Computed change in volume per atom, distance to the site's neighbours and maximum gap near the Fermi level of point defects in crystals that contain sulfur

The values below were calculated, not measured. They cover change in volume per atom, distance to the site's neighbours and maximum gap near the Fermi level for 9 point defects in crystals that contain sulfur and were obtained with rVV10 in the unnamed code.

| crystal | crystal structure | defect | change in volume (%) | mean distance to neighbours (Å) | max. gap near the Fermi level (eV) |
|---|---|---|---|---|---|
| Sn2Sb2Te4S | P-3m1 | Hg-doped, cell of 36 atoms | -0.90 | 3.19 | 0.30 |
| MoS2 | P6_3/mmc | Sn-doped, cell of 24 atoms | 3.67 | 3.03 | 0.30 |
| WS2 | P6_3/mmc | Sn-doped, cell of 24 atoms | 3.63 | 2.56 | 0.50 |
| GeS2 | P4_2/nmc | I-doped, cell of 24 atoms | 5.59 | 2.75 | 0.51 |
| WMo3S8 | Imm2 | Cr-doped, cell of 24 atoms | -1.10 | 2.36 | 0.54 |
| Sb2S3 | Pnma | Co-doped, cell of 40 atoms | -1.17 | 2.29 | 0.62 |
| SnS2 | CdI2 type | 16.7% Si | -3.23 | 2.40 | 0.89 |
| GeS | Pnma | Se-doped, cell of 32 atoms | 0.86 | 2.61 | 1.31 |
| SiS2 | P2_1/c | Ge-doped, cell of 36 atoms | 0.51 | 2.26 | 2.56 |

In most pairs of crystals, the one with the larger distance to the site's neighbours had the smaller maximum gap near the Fermi level. Se-doped GeS and Cr-doped WMo3S8 did not fit the tendency. Se-doped GeS had the larger distance to the site's neighbours, 2.61 Å against 2.36 Å, and still the larger maximum gap near the Fermi level, 1.31 eV against 0.54 eV. Although Co-doped Sb2S3 and Ge-doped SiS2 were close in distance to the site's neighbours (2.29 Å, 2.26 Å), their maximum gap near the Fermi level was not: 0.62 eV for Co-doped Sb2S3, 2.56 eV for Ge-doped SiS2.